The table lists density of states near the Fermi level and work function for 17 films with (010) faces. All values were calculated with r2SCAN in VASP. Before these calculations, all structures had been relaxed with PBEsol.

| crystal | crystal structure | film | DOS within 0.2 eV of the Fermi level (states/eV per atom) | work function (eV) |
|---|---|---|---|---|
| Ta2Nb2CN3(010) | C2/m | 4.5 Å | 0.6 | 4.160 |
| Zr3CN2(010) | Immm | 6.9 Å | 0.3 | 2.437 |
| Mo2Si3Ge(010) | Amm2 | 9.1 Å | 0.4 | 4.169 |
| NiPtRu2(010) | Cm | 6.6 Å | 1.6 | 4.673 |
| TaNb2N3(010) | Cm | 4.4 Å | 0.8 | 4.000 |
| NiPdSi2(010) | – | 11 Å, Si at the surface | 0.3 | 4.764 |
| Zr2Ti2CrN5(010) | Immm | 4.4 Å | 0.5 | 2.609 |
| Ni2SiGe(010) | Pmc2_1 | 5.7 Å | 0.6 | 4.373 |
| ZrTi2N3(010) | Immm | 6.5 Å | 0.4 | 2.513 |
| NiAs2(010) | Pnnm | 11.5 Å | 0.5 | 4.986 |
| NbW2Mo(010) | Cmm2 | 9.0 Å | 0.7 | 4.677 |
| NaO2(010) | Pnnm | 11.1 Å | 1.0 | 5.075 |
| Ta2NbW3Si3(010) | – | 9 Å, Nb at the surface | 0.8 | 3.842 |
| Ta2NbN3(010) | Imm2 | 13.5 Å | 0.3 | 4.543 |
| TiNiS2(010) | Imm2 | 11.2 Å | 0.5 | 5.120 |
| ZrTiSi2(010) | P2_1/m | 7.4 Å | 0.5 | 3.695 |
| PtIrSi2(010) | P2_1/m | 3.6 Å | 0.5 | 4.812 |

The work function is largest for TiNiS2(010) and smallest for Zr3CN2(010), at 5.120 eV and 2.437 eV respectively. Work function does not follow density of states near the Fermi level in any clear way here. Averaged over the 4 crystals that contain zirconium, the work function is 2.813 eV. The remaining crystals average 4.553 eV.